For this exercise we calculated the density, band gap and volume per atom of 9 crystals of space group P2_1/c with PBEsol, using Quantum ESPRESSO, and collected the results in the table. The mean atomic mass is included for comparison. It is taken from the formula and does not depend on the calculations.

```
crystal     density (g/cm³)  band gap (eV)  mean atomic mass (u)  volume per atom (Å³)
LiNbO3                  4.1          3.390                 29.57                11.952
YNbO4                   5.2          2.197                 40.97                12.968
GeSnSe4                 5.4          0.000                 84.54                25.762
FeAsS                   6.5          0.822                 54.28                13.886
TiCo2NiSi2              6.6          0.000                 46.77                11.791
OsP4                    6.8          0.526                 62.83                15.271
LaTaO4                  7.9          3.471                 63.98                13.434
CoAuTe4                 9.1          0.000                127.72                23.210
TaAsO                   9.9          0.000                 90.62                15.139
```

In most cases, the crystal with the higher mean atomic mass also has the larger volume per atom. Compare TiCo2NiSi2 with LiNbO3. Although TiCo2NiSi2 has the higher mean atomic mass of the two (46.77 u against 29.57 u), its volume per atom of 11.791 Å³ is smaller than the 11.952 Å³ of LiNbO3. Of the crystals in the table, GeSnSe4 has the largest volume per atom, 25.762 Å³, and TiCo2NiSi2 has the smallest, 11.791 Å³. Split the table into the 4 crystals that contain oxygen and the rest. The mean volume per atom is 13.373 Å³ in the first group and 17.984 Å³ in the second.

As a rule, PBEsol gives band gaps that are smaller than those found in measurements.